Calculated values of the elastic constant C44 and basal-plane lattice thermal conductivity at 300 K follow for 6 crystals of three elements. The method is PET-OMat-S, and the program is UPET.

```
crystal          C44 (GPa)  basal-plane lattice thermal conductivity at 300 K (W/(m K))
SrCN2 (R-3m)          0.33                                                          7.0
CaCN2 (R-3m)         10.82                                                         12.4
CdHgS2 (P3m1)        14.34                                                          2.6
NaMgAs (P4/nmm)      15.23                                                          2.2
GaAlP2 (P-4m2)       61.52                                                         47.7
GaBO3 (R-3c)         66.69                                                         11.8
```

The highest elastic constant C44 belongs to GaBO3 (66.69 GPa), the lowest elastic constant C44 to SrCN2 (0.33 GPa). Between the basal-plane lattice thermal conductivity at 300 K and the elastic constant C44 there is no clear relation in this data.